Maximum gap near the Fermi level and defect formation energy for a set of point defects in crystals that contain selenium

For 9 point defects in crystals that contain selenium, the maximum gap near the Fermi level and defect formation energy given here were calculated with PBE, using Quantum ESPRESSO.

```
crystal    crystal structure                                                              defect  max. gap near the Fermi level (eV)  defect formation energy (eV)
Sn2SeS3                 Imm2                           S vacancy (site 2 of 3), cell of 23 atoms                               0.382                          1.24
Cd3Te2Se                P3m1                         Cd vacancy (next to 4 Te), cell of 23 atoms                               0.426                          2.50
Sc4Te3Se3                  –            Te-on-Se antisite (6-fold site), sheet, cell of 20 atoms                               0.626                          0.82
Cs2Se5            P2_12_12_1                          Se vacancy (site 4 of 5), cell of 27 atoms                               0.931                         -0.57
Se                    P3_121                                    O interstitial, cell of 28 atoms                               0.941                         -0.23
CsPt2Se3                R-3m                                        Cs vacancy, cell of 23 atoms                               0.985                          2.75
Ba3Se2S                P-6m2                                   Se interstitial, cell of 37 atoms                               1.645                          0.42
Zn2SeS                 P-4m2  S vacancy, −1% biaxial strain in the (001) plane, cell of 31 atoms                               1.869                          3.48
KNaLi2Se2               P4mm                                  K-on-Na antisite, cell of 24 atoms                               2.261                         -0.20
```

The maximum gap near the Fermi level ranges from 0.382 eV for the S vacancy in Sn2SeS3 to 2.261 eV for the K-on-Na antisite in KNaLi2Se2. The values of the defect formation energy and of the maximum gap near the Fermi level appear largely unrelated in the present selection.

All defects considered here are neutral. Their energies are given for exchange of atoms with the pure elements.